## Lattice parameter c, bulk modulus and mean nearest-neighbour distance for a set of crystals of space group I4_1md

We calculated the lattice parameter c, bulk modulus and mean nearest-neighbour distance of 8 crystals of space group I4_1md with PBE. The runs were done in CP2K 2026.2. The table shows the results.

<table>
<tr><th>crystal</th><th>c (Å)</th><th>bulk modulus (GPa)</th><th>mean nearest-neighbour distance (Å)</th></tr>
<tr><td>NbN</td><td>10.3349</td><td>316</td><td>2.23</td></tr>
<tr><td>WP</td><td>11.2047</td><td>242</td><td>2.46</td></tr>
<tr><td>TaP</td><td>11.4189</td><td>205</td><td>2.53</td></tr>
<tr><td>NbP</td><td>11.4857</td><td>186</td><td>2.55</td></tr>
<tr><td>WAs</td><td>11.5935</td><td>201</td><td>2.57</td></tr>
<tr><td>TaAs</td><td>11.7492</td><td>175</td><td>2.62</td></tr>
<tr><td>NbAs</td><td>11.7945</td><td>159</td><td>2.64</td></tr>
<tr><td>TaGe</td><td>11.9898</td><td>153</td><td>2.63</td></tr>
</table>

Crystals with a higher bulk modulus mostly have a smaller lattice parameter c. One exception is WAs. It has a higher bulk modulus than NbP (201 GPa against 186 GPa), but a larger lattice parameter c (11.5935 Å against 11.4857 Å). The largest value of the bulk modulus is 316 GPa, for NbN. The smallest is 153 GPa, for TaGe.